**Point defects in crystals that contain vanadium: distance to the site's neighbours, density of states near the Fermi level and substitution energy**

For 12 point defects in crystals that contain vanadium, the table gives the distance to the site's neighbours, density of states near the Fermi level and substitution energy obtained from HSE06 calculations in the unnamed plane-wave code.

```
crystal    crystal structure                      defect  mean distance to neighbours (Å)  DOS within 0.4 eV of the Fermi level (states/eV per atom)  substitution energy (eV)
VIr                   P4/mmm  Ta-doped, cell of 32 atoms                             2.75                                                        0.7                    -0.530
VMo4Si2Ge             I4/mcm  Al-doped, cell of 32 atoms                             2.61                                                        0.4                    -0.364
V3Sn                   Pm-3n  Mo-doped, cell of 32 atoms                             2.87                                                        0.8                    -0.045
VIr3              Cu3Au type  Pt-doped, cell of 32 atoms                             2.70                                                        0.4                     0.187
V3Pd                   Pm-3n  Mo-doped, cell of 32 atoms                             2.79                                                        0.9                     0.372
V3Ni                   Pm-3n  Nb-doped, cell of 32 atoms                             2.73                                                        0.8                     0.407
TaV2             cubic Laves  Ti-doped, cell of 24 atoms                             2.58                                                        1.1                     0.913
V5Mo                   P-3m1  Hf-doped, cell of 36 atoms                             2.74                                                        0.9                     1.188
VO2                     Pnma  Cr-doped, cell of 24 atoms                             1.97                                                        0.0                     1.232
VRh                   P4/mmm  Mn-doped, cell of 32 atoms                             2.57                                                        0.6                     1.764
V5S4                    I4/m   C-doped, cell of 27 atoms                             2.15                                                        0.4                     2.293
VB2                   P6/mmm  Cr-doped, cell of 24 atoms                             2.27                                                        0.3                     2.562
```

The substitution energy ranges from -0.530 eV for Ta-doped VIr to 2.562 eV for Cr-doped VB2. Crystals with a larger distance to the site's neighbours mostly have a lower substitution energy. An exception is Mo-doped V3Pd against Al-doped VMo4Si2Ge: Mo-doped V3Pd has the larger distance to the site's neighbours of the two (2.79 Å against 2.61 Å), yet its substitution energy of 0.372 eV is higher than that of Al-doped VMo4Si2Ge (-0.364 eV). Defect energies here refer to neutral defects, with atoms exchanged with the pure elements.